Calculated values (PBE0@PBE, GPAW) of the band gaps are tabulated for 11 crystals that contain magnesium. The calculations used structures previously relaxed with PBEsol. The mean atomic mass is not a calculated result. It follows from the formula.

| crystal | structure | band gap (eV) | mean atomic mass (u) |
|---|---|---|---|
| CsMgCl3 | P6_3/mmc | 7.53 | 52.71 |
| MgTa2O6 | P4_2/mnm | 5.49 | 53.58 |
| LaLuMgO4 | I4mm | 5.37 | 57.45 |
| Mg3Zn2O5 | Immm | 4.90 | 28.37 |
| Mg3CdO4 | Cm | 4.21 | 31.17 |
| MgCdS2 | P-4m2 | 3.86 | 50.21 |
| LaMg2Te3F | P-6m2 | 3.34 | 84.19 |
| MgZn6CdO8 | Cm | 3.27 | 41.06 |
| MgZn3Te2SeS | Pm | 2.69 | 73.33 |
| Mg2Zn2Te3S | Cm | 2.65 | 74.28 |
| Mg2Zn3Cd3O8 | P3m1 | 2.39 | 44.37 |

The largest band gap in the table is found for CsMgCl3 (7.53 eV), the smallest for Mg2Zn3Cd3O8 (2.39 eV). In this set, the band gap and the mean atomic mass appear unrelated. Averaged over the 5 crystals that contain zinc, the band gap is 3.18 eV. Over the remaining crystals it is 4.97 eV.